### Minimum direct gaps of crystals that contain selenium

Here we have calculated the minimum direct gaps for 10 crystals that contain selenium, using PBEsol as the method and GPAW with local orbitals as the program, and collected the results in a table. It is important to know that the atomic positions and cell shapes came from an earlier relaxation with PBE. The values of mean atomic mass are not outcomes of the calculations but follow from the formula of each crystal.

```
crystal             mean atomic mass (u)  minimum direct gap (eV)
CaSeO4 (I4_1/a)                       31                     3.26
Sc2BeP2Se (P-6m2)                     40                     1.25
KVCu2Se4 (Ama2)                       67                     0.86
ZnSe (wurtzite)                       72                     1.08
Ga2CdSe4 (I-4)                        81                     1.27
Ge2TeSe (R-3m)                        88                     0.25
MgCd2Te2Se (P3m1)                     97                     0.41
GaInTl2Se4 (I-42m)                   114                     0.57
Pb2SeS (P4/mmm)                      131                     0.33
Pb3TeSeS (P3m1)                      143                     0.56
```

There is a clear inverse trend between the minimum direct gap and the mean atomic mass. On the whole, the crystals with a larger minimum direct gap show a lower mean atomic mass. An exception can be found in Pb3TeSeS and Ge2TeSe. With 0.56 eV, Pb3TeSeS has a larger minimum direct gap than Ge2TeSe with 0.25 eV, yet its mean atomic mass (143 u) is higher than the mean atomic mass of Ge2TeSe (88 u). A second exception comes from Ga2CdSe4 and KVCu2Se4. Of the two, Ga2CdSe4 has the larger minimum direct gap, 1.27 eV against 0.86 eV, yet its mean atomic mass of 81 u is higher than the 67 u of KVCu2Se4. Averaged over the 3 crystals that contain tellurium, the minimum direct gap is 0.41 eV. For all the other crystals, the average is 1.23 eV. If we sort the table by minimum direct gap, CaSeO4 comes out on top with 3.26 eV, and Ge2TeSe sits at the bottom with 0.25 eV.